Calculated values of band gap and electron affinity for films that contain tin

For 7 films that contain tin, we calculated the band gap and electron affinity with RPBE, using VASP 6.6.1. The results are given below. Structural relaxation had been carried out with PBE before the present calculations.

| crystal | crystal structure | film | band gap (eV) | electron affinity (eV) |
|---|---|---|---|---|
| GeSn2C(11-20) | R3m | 6.0 Å | 0.185 | 4.07 |
| SnO2(100) | P4_2/nmc | 10.8 Å | 0.376 | 6.14 |
| Ge3Sn(11-20) | R3m | 8.5 Å, H-capped | 0.732 | 3.72 |
| Si3GeSn2(100) | Imm2 | 8.3 Å, H-capped | 0.813 | 3.62 |
| Tl2SnCl6(111) | Fm-3m | 17.8 Å | 2.675 | 4.59 |
| SnF2(001) | P4_12_12 | 10.7 Å | 3.417 | 2.06 |
| Rb2SnF6(11-20) | P-3m1 | 9.3 Å | 4.984 | 3.02 |

Crystals with a larger band gap tend to have a smaller electron affinity. Compared with Ge3Sn(11-20), Tl2SnCl6(111) has a larger band gap (2.675 eV against 0.732 eV) but a larger electron affinity (4.59 eV against 3.72 eV), contrary to the trend.